## Distance to the site's neighbours, change in volume per atom and density of states near the Fermi level of point defects in crystals that contain nitrogen

For this table we took 12 point defects in crystals that contain nitrogen and ran PBEsol calculations in VASP to get their distance to the site's neighbours, change in volume per atom and density of states near the Fermi level.

\begin{tabular}{lrrrrr}
\hline
crystal & crystal structure & defect & mean distance to neighbours (Å) & change in volume (\%) & DOS within 0.4 eV of the Fermi level (states/eV per atom) \\
\hline
Ti2NbN3 & I4/mmm & Mo-doped, cell of 30 atoms & 2.1573 & -0.49 & 0.4 \\
Ti4NbC2N3 & R3m & 8.33\% O & 2.2017 & 0.20 & 0.4 \\
TiWCN & P3m1 & 25\% Zr & 2.2608 & 2.86 & 0.5 \\
Nb4CN3 & Cmmm & 8.33\% B & 2.2203 & 0.92 & 0.4 \\
ScN & rock salt & 12.5\% Hf & 2.2118 & -0.09 & 0.1 \\
Ta3Nb3V2N8 & P3m1 & 4.17\% B & 2.2233 & 0.58 & 0.2 \\
Al2Ga2AsN3 & Pm & 8.33\% C & 2.0065 & -0.17 & 0.1 \\
W4MoN5 & P-6m2 & O-doped, cell of 40 atoms & 2.2923 & 0.80 & 0.5 \\
Al3Ga4BAs4N4 & P3m1 & Sb-doped, cell of 32 atoms & 2.5215 & 1.81 & 0.2 \\
Hf4CrN5 & I4/m & O-doped, cell of 30 atoms & 2.3178 & -0.23 & 0.4 \\
Hf2CN & R-3m & 25\% Sn & 2.7022 & 11.22 & 0.1 \\
NbN & NiAs type & 12.5\% Ta & 2.1845 & 0.06 & 0.2 \\
\hline
\end{tabular}

There was a rough trend: a larger distance to the site's neighbours tended to come with a larger change in volume per atom. One exception was O-doped Hf4CrN5 against Ti4NbC2N3 with 8.33% O. O-doped Hf4CrN5 had the larger distance to the site's neighbours (2.3178 Å against 2.2017 Å), yet its change in volume per atom was smaller, −0.23 % against 0.20 %. Looking down the distance to the site's neighbours column, Hf2CN with 25% Sn came out on top with 2.7022 Å, while Al2Ga2AsN3 with 8.33% C was at the other end with 2.0065 Å.